**Computed density, volume per atom and band gap for a set of crystals that contain oxygen**

The density, volume per atom and band gap shown for these 15 crystals that contain oxygen are calculated values, obtained with LDA in Quantum ESPRESSO.

| crystal | structure | density (g/cm³) | volume per atom (Å³) | band gap (eV) |
|---|---|---|---|---|
| CuO | rock salt | 7.521 | 8.78 | 0.00 |
| TaNbMo2O8 | Cmm2 | 7.433 | 11.05 | 0.00 |
| PbO | rock salt | 11.046 | 16.78 | 0.00 |
| CaFeO3 | cubic perovskite | 4.834 | 9.89 | 0.00 |
| CrNiO4 | Cmcm | 4.621 | 10.46 | 0.00 |
| InCuO2 | R-3m | 6.656 | 13.12 | 0.58 |
| CrAg3ClO4 | P4/nmm | 6.019 | 14.56 | 0.77 |
| ZnAlGaO4 | R3m | 5.342 | 10.04 | 2.08 |
| InHO2 | Pmn2_1 | 6.451 | 9.51 | 2.18 |
| HfTiPb2O6 | I4mm | 9.571 | 12.78 | 2.20 |
| V2Cd2O7 | C2/m | 4.916 | 13.47 | 2.32 |
| Ba2TaBiO6 | Fm-3m | 8.252 | 15.30 | 2.55 |
| Na3TaO8 | I-42m | 4.551 | 11.49 | 2.87 |
| Mg4SeO3 | Pm-3m | 3.840 | 12.12 | 3.35 |
| HfSiO4 | I4_1/a | 7.950 | 9.42 | 4.98 |

At the top stands PbO, whose volume per atom of 16.78 Å³ is the largest in the table. At the other end lies CuO, at 8.78 Å³. Knowing the density of a crystal here says little about its volume per atom.

The rule behind density is simple: divide the mean atomic mass by the volume per atom. Using u and Å³, then multiplying by 1.6605, gives the density in g/cm³. Compare CaFeO3 and V2Cd2O7: nearly equal in density (4.834 g/cm³ and 4.916 g/cm³), they differ clearly in volume per atom (9.89 Å³ and 13.47 Å³).